**Crystals that contain silver: computed formation energy and volume per atom**

The following table holds the formation energy and volume per atom of 10 crystals that contain silver. All values come from calculations with AM05 in SIESTA. Whether each crystal can be made lies outside what these calculations show, and some exist only on paper.

```
crystal,formation energy (eV/atom),volume per atom (Å³)
NaAgS (Cmcm),-0.565,21.0
In2CuAgS4 (I-4),-0.426,22.8
Ag2SnBr4Cl2 (I4/mmm),-0.387,27.3
SrAg5 (P6/mmm),-0.183,21.1
CuAgPdSn (Pmn2_1),-0.170,16.0
Hf2Ag (I4/mmm),-0.132,19.8
InAg5 (P-62m),-0.049,17.3
Ni3Ag3Sn2 (Pmm2),0.083,15.5
Ni2AgRh (P3m1),0.234,13.0
AgMo (Cmmm),0.501,15.8
```

AgMo gives the highest formation energy, 0.501 eV/atom. At the other end, NaAgS gives -0.565 eV/atom. Sorting by formation energy, we find that the volume per atom mostly falls as the formation energy rises. A case that does not fit is the comparison of Ag2SnBr4Cl2 (formation energy -0.387 eV/atom, volume per atom 27.3 Å³) with NaAgS (formation energy -0.565 eV/atom, volume per atom 21.0 Å³), where the higher formation energy is accompanied by a larger volume per atom.